**Films that contain sulfur: ionisation energy and electron affinity**

The table lists 12 films that contain sulfur with their ionisation energy and electron affinity. All values were calculated with PBE in GPAW 26.7.0. The structures used here come from an earlier relaxation with PBEsol.

<table>
<tr><th>crystal</th><th>crystal structure</th><th>film</th><th>ionisation energy (eV)</th><th>electron affinity (eV)</th></tr>
<tr><td>OsSnS(100)</td><td>Pmn2_1</td><td>7.6 Å</td><td>4.30</td><td>4.26</td></tr>
<tr><td>Ru2Te3S(010)</td><td>–</td><td>13 Å, S at the surface</td><td>4.81</td><td>4.73</td></tr>
<tr><td>PtS(101)</td><td>P4_2/mmc</td><td>9.0 Å</td><td>5.32</td><td>5.06</td></tr>
<tr><td>SnS2(110)</td><td>I-42d</td><td>6.1 Å</td><td>6.47</td><td>5.32</td></tr>
<tr><td>PdSeS(010)</td><td>P2_1/c</td><td>8.5 Å</td><td>4.76</td><td>4.73</td></tr>
<tr><td>BaHfS3(11-20)</td><td>P3m1</td><td>8.9 Å</td><td>4.27</td><td>2.45</td></tr>
<tr><td>MgCdS2(110)</td><td>P4/mmm</td><td>8.0 Å</td><td>4.69</td><td>4.58</td></tr>
<tr><td>TiS2(110)</td><td>I-42d</td><td>7.6 Å</td><td>6.60</td><td>5.46</td></tr>
<tr><td>MgHg2Te2S(100)</td><td>Imm2</td><td>8.9 Å</td><td>5.27</td><td>4.57</td></tr>
<tr><td>Rb2S3(100)</td><td>Cmc2_1</td><td>3.7 Å</td><td>4.49</td><td>2.96</td></tr>
<tr><td>PtS2(111)</td><td>Pa-3</td><td>10.1 Å</td><td>5.96</td><td>5.93</td></tr>
<tr><td>Zn2SeS(11-20)</td><td>R3m</td><td>7.8 Å</td><td>5.87</td><td>3.59</td></tr>
</table>

The electron affinity and the ionisation energy tend to rise together. A larger electron affinity usually comes with a higher ionisation energy. Among the departures from this tendency is PdSeS(010). Its electron affinity of 4.73 eV exceeds the 3.59 eV of Zn2SeS(11-20), whereas its ionisation energy (4.76 eV) is lower than the 5.87 eV found for Zn2SeS(11-20).